In this exercise we work with 13 crystals with the zinc-blende structure, whose net spin moment per atom, density and mean nearest-neighbour distance were computed at the PBE level in VASP. Only the mean atomic mass was obtained without calculation, simply from the formula.

```
crystal  net moment per atom (μB)  density (g/cm³)  mean atomic mass (u)  mean nearest-neighbour distance (Å)
CrSe                        2.000              4.4                 65.48                                 2.52
NdO                         1.989              6.6                 80.12                                 2.36
CrSb                        1.500              5.0                 86.88                                 2.65
ErAs                        1.497              5.9                121.09                                 2.81
MnSi                        1.276              3.5                 41.51                                 2.35
ErS                         1.188              5.5                 99.66                                 2.69
CrP                         1.172              3.7                 41.48                                 2.29
CrSi                        1.012              3.2                 40.04                                 2.37
TmSb                        1.000              5.6                145.34                                 3.04
NiO                         0.959              5.5                 37.35                                 1.94
FeSi                        0.548              4.0                 41.97                                 2.24
MoP                         0.463              5.3                 63.46                                 2.35
FeS                         0.265              4.8                 43.95                                 2.14
```

Next, set mean nearest-neighbour distance against mean atomic mass. On the whole, the crystals with a larger mean nearest-neighbour distance are those with a higher mean atomic mass. CrSi runs against this trend. Its mean nearest-neighbour distance is larger than that of FeS (2.37 Å against 2.14 Å), yet its mean atomic mass is lower (40.04 u against 43.95 u). Reading down the column, TmSb has the largest mean nearest-neighbour distance, 3.04 Å, and NiO the smallest, 1.94 Å.